# Densities of states near the Fermi level of crystals that contain tin

Here are 11 crystals that contain tin together with their densities of states near the Fermi level. These values are calculated, not measured: the method is LDA, and the program is FLEUR. The atomic positions and cell shapes were taken from a relaxation with PBEsol. Note the difference in kind here: the mean atomic mass comes from the formula alone, not from the calculations.

```
crystal       structure  mean atomic mass (u)  DOS within 0.2 eV of the Fermi level (states/eV per atom)
CuSn3            P4/mmm                 104.9                                                      0.432
Sr2NbSnO6          I4/m                  48.3                                                      0.185
CsLaSn2S6        P4/mmm                  70.2                                                      0.181
Al2Sn            P6_222                  57.6                                                      0.496
Si2GeSn            P3m1                  61.9                                                      0.119
CuAg2Sn          Pmn2_1                  99.5                                                      0.260
IrSn2          fluorite                 143.2                                                      0.452
Ge3Sn               R3m                  84.1                                                      0.076
Ge2Sn      antifluorite                  88.0                                                      0.635
CdSnTeSe           Pmm2                 109.4                                                      0.149
Ag3Sn              Pmmn                 110.6                                                      0.265
```

If we sort by density of states near the Fermi level, Ge2Sn comes out on top with 0.635 states/eV per atom and Ge3Sn ends up last with 0.076 states/eV per atom. The density of states near the Fermi level and the mean atomic mass do not seem to follow each other here in any clear way.